Ionisation energy, band gap and electron affinity of films that contain magnesium

For 15 films that contain magnesium, the ionisation energy, band gap and electron affinity were calculated at the PBE level using VASP. The results are collected in the following table. Structural relaxation was carried out separately, with PBEsol, prior to these calculations.

| crystal | crystal structure | film | ionisation energy (eV) | band gap (eV) | electron affinity (eV) |
|---|---|---|---|---|---|
| MgV2O6(110) | C2/m | 6.5 Å | 7.48 | 2.56 | 4.920 |
| MgZn4S5(100) | I-4 | 17.1 Å | 6.01 | 1.68 | 4.335 |
| Mg3P2(10-11) | P-3m1 | 12.5 Å | 5.53 | 1.40 | 4.128 |
| MgCd4Te2Se3(11-20) | R3m | 8.8 Å | 5.57 | 1.57 | 3.996 |
| MgZn3O4(11-20) | R3m | 4.8 Å | 5.63 | 1.81 | 3.814 |
| MgZnCdTe3(10-10) | P6_3mc | 11.6 Å | 5.29 | 1.61 | 3.679 |
| Mg2Zn2TeSe3(11-20) | – | 8 Å, Te at the surface | 5.76 | 2.22 | 3.542 |
| MgGeN2(100) | Pna2_1 | 13.7 Å | 4.82 | 1.43 | 3.388 |
| MgZnPI(11-20) | P3m1 | 4.3 Å | 5.57 | 2.28 | 3.282 |
| MgTi2O5(001) | Cmcm | 5.0 Å | 5.96 | 2.78 | 3.177 |
| Mg2CdO3(110) | I4/mmm | 4.4 Å | 4.57 | 1.42 | 3.154 |
| Mg5Se2S3(010) | Cm | 6.1 Å | 5.93 | 2.81 | 3.120 |
| MgSiO3(100) | – | 12 Å, O at the surface | 7.70 | 4.60 | 3.101 |
| Mg3H2Cl4(100) | – | 7 Å, Cl at the surface | 7.41 | 4.51 | 2.904 |
| MgO2(11-20) | R-3m | 4.8 Å | 4.20 | 2.00 | 2.203 |

A higher ionisation energy mostly goes with a larger band gap in this table. The trend does not hold for every pair. MgZn4S5(100) has the higher ionisation energy (6.01 eV against 5.57 eV), yet its band gap is smaller than that of MgZnPI(11-20) (1.68 eV against 2.28 eV). Likewise, Mg3P2(10-11) has a higher ionisation energy than MgO2(11-20), 5.53 eV against 4.20 eV, while the band gap of Mg3P2(10-11) is smaller than that of MgO2(11-20), 1.40 eV against 2.00 eV.